### Calculated degree of spin polarisation near the Fermi level, density of states near the Fermi level and net spin moment per atom of crystals that contain fluorine

For 7 crystals that contain fluorine, the degree of spin polarisation near the Fermi level, density of states near the Fermi level and net spin moment per atom were calculated with PBEsol in GPAW 26.7.0, and the results are collected in the following table. No calculation enters the mean atomic mass, which is fixed by the formula of each crystal.

| crystal | degree of spin polarisation (%) | DOS within 0.2 eV of the Fermi level (states/eV per atom) | net moment per atom (μB) | mean atomic mass (u) |
|---|---|---|---|---|
| BaMnSbF (P4/nmm) | 3 | 0.647 | 0.90 | 83.26 |
| KFeF3 (cubic perovskite) | 100 | 0.754 | 0.80 | 30.39 |
| Fe2NF (R3m) | 58 | 0.659 | 0.78 | 36.17 |
| CoF3 (R-3c) | 64 | 0.919 | 0.51 | 28.98 |
| BaMnPF (P4/nmm) | 74 | 0.600 | 0.33 | 60.56 |
| VNF (Cmmm) | 78 | 0.429 | 0.32 | 27.98 |
| TiCdH3F3 (Pmmm) | 61 | 0.125 | 0.05 | 27.54 |

Among the crystals listed, CoF3 has the highest density of states near the Fermi level, at 0.919 states/eV per atom, whereas the lowest density of states near the Fermi level, 0.125 states/eV per atom, belongs to TiCdH3F3. As a rule, though not without exceptions, the crystals with the higher densities of states near the Fermi level are also those with the larger net spin moments per atom. The tendency does not hold for CoF3 and BaMnSbF. Here CoF3 has the higher density of states near the Fermi level (0.919 states/eV per atom, against 0.647 states/eV per atom for BaMnSbF), but its net spin moment per atom, 0.51 μB, is smaller than the 0.90 μB found for BaMnSbF. It should be kept in mind that these calculations say nothing about whether all of the crystals can be made. Some of them exist only on paper.